Computed elastic constant C13, volume per atom and Debye temperature for crystals that contain phosphorus

The elastic constant C13, volume per atom and Debye temperature of 16 crystals that contain phosphorus were computed at the MACE-MPA-0 level with MACE 0.3.16. The table below gives the results.

\begin{tabular}{lrrrr}
\hline
crystal & structure & C13 (GPa) & volume per atom (Å³) & elastic Debye temperature (K) \\
\hline
HfMoP2 & P-3m1 & 165 & 15.7 & 462 \\
GaNi5P & P4/mmm & 147 & 11.7 & 440 \\
Ta2AsP & P-6m2 & 131 & 16.3 & 400 \\
GaPd5P & P4/mmm & 115 & 15.2 & 325 \\
Al3BP2N2 & P-4m2 & 100 & 13.1 & 693 \\
ZnSiP2 & P-4m2 & 71 & 19.6 & 429 \\
LaZnPO & R-3m & 66 & 18.6 & 369 \\
AlB2AsP2 & P3m1 & 60 & 15.2 & 515 \\
In4AsP3 & R-3m & 56 & 21.7 & 278 \\
CdGeP2 & I-42d & 55 & 23.2 & 269 \\
Ga5SbP4 & I-4 & 53 & 22.4 & 364 \\
In4As3P & I-42m & 49 & 28.8 & 230 \\
In6P5N & P31m & 44 & 24.3 & 275 \\
BaBe2P2 & I4/mmm & 42 & 18.5 & 387 \\
Cu3PTe4 & I-42m & 40 & 26.3 & 188 \\
Al2Ga6As7P & P3m1 & 38 & 23.3 & 316 \\
\hline
\end{tabular}

The elastic constant C13 was highest for HfMoP2, with 165 GPa, and lowest for Al2Ga6As7P, with 38 GPa. Crystals with a higher elastic constant C13 mostly had a smaller volume per atom. Against this, CdGeP2 had a higher elastic constant C13 than BaBe2P2 (55 GPa and 42 GPa), while its volume per atom was larger (23.2 Å³ and 18.5 Å³).